**Mean nearest-neighbour distance and elastic constant C44 for a set of crystals that contain mercury**

For each of 9 crystals that contain mercury the table gives mean nearest-neighbour distance and elastic constant C44 from PBE calculations run in SIESTA.

```json
[
  {"crystal": "BaHgO2", "structure": "R-3m", "mean nearest-neighbour distance (Å)": 2.173, "C44 (GPa)": 2},
  {"crystal": "Cd3HgSeS3", "structure": "P3m1", "mean nearest-neighbour distance (Å)": 2.595, "C44 (GPa)": 13},
  {"crystal": "CdHgS2", "structure": "R3m", "mean nearest-neighbour distance (Å)": 2.588, "C44 (GPa)": 14},
  {"crystal": "ZnHgSe2", "structure": "P3m1", "mean nearest-neighbour distance (Å)": 2.578, "C44 (GPa)": 15},
  {"crystal": "AuHg", "structure": "NiAs type", "mean nearest-neighbour distance (Å)": 2.835, "C44 (GPa)": 25},
  {"crystal": "Ga2HgS4", "structure": "I-4", "mean nearest-neighbour distance (Å)": 2.374, "C44 (GPa)": 30},
  {"crystal": "LaHg", "structure": "CsCl type", "mean nearest-neighbour distance (Å)": 3.361, "C44 (GPa)": 31},
  {"crystal": "LuMgHg2", "structure": "Heusler", "mean nearest-neighbour distance (Å)": 3.016, "C44 (GPa)": 52},
  {"crystal": "TiCo2Hg", "structure": "Heusler", "mean nearest-neighbour distance (Å)": 2.629, "C44 (GPa)": 52}
]
```

- LaHg has the largest mean nearest-neighbour distance in the table (3.361 Å), and BaHgO2 has the smallest mean nearest-neighbour distance (2.173 Å).
- A higher elastic constant C44 generally goes with a larger mean nearest-neighbour distance here, though not in every case.
- An exception: Ga2HgS4 has a higher elastic constant C44 than Cd3HgSeS3 (30 GPa against 13 GPa), yet its mean nearest-neighbour distance is smaller (2.374 Å against 2.595 Å).